### Formation energy and volume per atom of crystals that contain nickel from calculation

For 9 crystals that contain nickel, the formation energy and volume per atom given below were calculated with PBEsol using the unnamed code.

```
crystal	structure	formation energy (eV/atom)	volume per atom (Å³)
Ni4Bi3AsP4	P1	-0.18	16.88
Ta3Ni	Cu3Au type	0.08	15.99
NiPdGe2	Pmn2_1	-0.40	14.54
VCoNiSi3	R3m	-0.52	12.88
AlNi2W	Heusler	-0.16	12.51
Ni2AgSi	Heusler	-0.13	12.16
Ni8Si7Ge	Pm	-0.56	11.97
CoNi2Pd	C2/m	0.06	11.59
MnFe2Ni12Pt	R-3m	-0.07	10.95
```

The highest formation energy belongs to Ta3Ni, at 0.08 eV/atom. The lowest belongs to Ni8Si7Ge, at -0.56 eV/atom. In this table, the volume per atom and the formation energy show no clear relation. The 3 crystals that contain silicon have a mean formation energy of -0.40 eV/atom, the others one of -0.11 eV/atom. Although the volume per atom of Ni2AgSi (12.16 Å³) is close to that of Ni8Si7Ge (11.97 Å³), their formation energies differ clearly: -0.13 eV/atom against -0.56 eV/atom. Not all of these crystals have been made, and calculations like these cannot show whether they can be.